Calculated Fermi velocity, maximum zone-centre phonon frequency without LO shift and density of states near the Fermi level for crystals that contain niobium

Listed here are 6 crystals that contain niobium together with their Fermi velocity, maximum zone-centre phonon frequency without LO shift and density of states near the Fermi level. The values were computed with PBE in ABINIT. The column for mean atomic mass is obtained from the formula of each crystal and not from the calculations.

\begin{tabular}{lrrrr}
\hline
crystal & mean Fermi velocity (×10⁵ m/s) & max. phonon at Γ, no LO shift (cm⁻¹) & DOS within 0.2 eV of the Fermi level (states/eV per atom) & mean atomic mass (u) \\
\hline
NbV (CsCl type) & 3.922 & 233 & 1.83 & 71.92 \\
TaNbN2 (P-6m2) & 4.288 & 639 & 0.19 & 75.47 \\
TaNb (CsCl type) & 5.250 & 189 & 1.50 & 136.93 \\
NbH2 (fluorite) & 5.322 & 1263 & 0.34 & 31.64 \\
NbC (rock salt) & 7.992 & 517 & 0.37 & 52.46 \\
NbMo (CsCl type) & 8.360 & 249 & 0.59 & 94.43 \\
\hline
\end{tabular}

As a tendency, the crystals whose maximum zone-centre phonon frequency without LO shift is higher show a lower density of states near the Fermi level. Compared with TaNb, NbV has a higher maximum zone-centre phonon frequency without LO shift, 233 cm⁻¹ against 189 cm⁻¹. Its density of states near the Fermi level, however, is higher: 1.83 states/eV per atom against 1.50 states/eV per atom.